The table below lists the ionisation energy, electron affinity and band gap of 10 films that contain phosphorus, all calculated with PBE+D3(BJ) in Quantum ESPRESSO. The geometries came from an earlier relaxation with PBEsol.

```
crystal           crystal structure                     film  ionisation energy (eV)  electron affinity (eV)  band gap (eV)
Al2AsP(11-20)                   R3m                    5.9 Å                     5.4                   5.134            0.3
AlInP2(11-20)                   R3m                    6.0 Å                     5.5                   4.851            0.6
In2AsP(11-20)                   R3m                    8.5 Å                     5.0                   3.965            1.1
InBAsP(100)                  Pmn2_1                    7.4 Å                     5.2                   4.055            1.1
Ga2PN(11-20)                   P3m1                    7.0 Å                     5.3                   4.176            1.1
Zn3SbP5(001)                      –  14 Å, Sb at the surface                     4.4                   3.095            1.3
Al3AsP2(100)                   Imm2                    7.8 Å                     5.6                   4.349            1.3
ZnP2(001)                         –   14 Å, P at the surface                     5.0                   3.521            1.5
GaInP2(100)                  Pmn2_1                    4.0 Å                     5.5                   3.662            1.8
Al2GaAs2P(11-20)               P3m1                    4.0 Å                     5.6                   3.704            1.9
```

A larger band gap tended to go with a smaller electron affinity in this set. Comparing Al2GaAs2P(11-20) with Zn3SbP5(001) went against the tendency: the band gap of Al2GaAs2P(11-20) was larger (1.9 eV against 1.3 eV), yet its electron affinity was larger (3.704 eV against 3.095 eV). Al2GaAs2P(11-20) gave the largest band gap of all the crystals listed (1.9 eV), and Al2AsP(11-20) gave the smallest band gap (0.3 eV).